# Computed band gaps for a set of crystals of space group F-43m that contain oxygen

For 12 crystals of space group F-43m that contain oxygen, the band gaps were computed with PBEsol. The program used was SIESTA 5.4.2. The table summarises the results. The crystal structures used here had previously been relaxed with r2SCAN. Only the mean atomic mass is not a calculated quantity here, as it follows from the formula.

```
crystal     band gap (eV)  mean atomic mass (u)
BaSrHfSnO6           3.89                 61.81
KNaNbBiO6            0.44                 46.00
In5CuO8              0.00                 54.69
BaSrHfTiO6           2.41                 54.73
NaSrHfNbO6           2.37                 47.80
BaSrHfNbO6           0.00                 59.23
BaSrZrHfO6           3.29                 59.07
K2GaBO4              3.39                 27.84
K2ScBO4              2.89                 24.74
BaSrTiNbO6           0.00                 46.17
KCaNbWO6             0.00                 45.19
BaSrZrNbO6           0.00                 50.51
```

The band gap does not follow the mean atomic mass in any clear way here. It is useful to divide the table into two groups. For the 6 crystals that contain niobium, the mean band gap is 0.47 eV. For the other crystals it is 2.65 eV.